# Calculated entropy at 298 K, mean nearest-neighbour distance, transverse speed of sound and Grüneisen parameter for crystals of space group P4/mmm that contain sulfur

Calculated entropy at 298 K, mean nearest-neighbour distance, transverse speed of sound and Grüneisen parameter for 9 crystals of space group P4/mmm that contain sulfur (PBEsol, Quantum ESPRESSO).

| crystal | entropy at 298 K (J/(K·mol of atoms)) | mean nearest-neighbour distance (Å) | transverse speed of sound (km/s) | Grüneisen parameter at 300 K |
|---|---|---|---|---|
| K4SeS | 41.62 | 3.2048 | 2.1 | 1.31 |
| CaPbS2 | 36.38 | 2.8887 | 2.5 | 1.69 |
| Na4SeS | 34.62 | 2.8593 | 2.7 | 1.34 |
| Y2SeS | 33.85 | 2.7885 | 2.7 | 1.95 |
| SrCaS2 | 31.46 | 2.9066 | 3.4 | 1.52 |
| YScS2 | 28.91 | 2.6603 | 3.4 | 1.96 |
| Li4SeS | 22.47 | 2.4929 | 3.6 | 1.22 |
| Y2PS | 27.94 | 2.7614 | 3.7 | 1.58 |
| CaMgS2 | 28.52 | 2.7175 | 4.1 | 1.93 |

There is a general tendency here for a higher entropy at 298 K to go with a larger mean nearest-neighbour distance. Compare Na4SeS with SrCaS2: Na4SeS has the higher entropy at 298 K (34.62 J/(K·mol of atoms) against 31.46 J/(K·mol of atoms)) but the smaller mean nearest-neighbour distance (2.8593 Å against 2.9066 Å). The same happens with YScS2 against Y2PS. YScS2 shows the higher entropy at 298 K, 28.91 J/(K·mol of atoms) to 27.94 J/(K·mol of atoms), while its mean nearest-neighbour distance of 2.6603 Å is smaller than the 2.7614 Å of Y2PS. Of all entries, K4SeS shows the largest mean nearest-neighbour distance (3.2048 Å) and Li4SeS the smallest (2.4929 Å).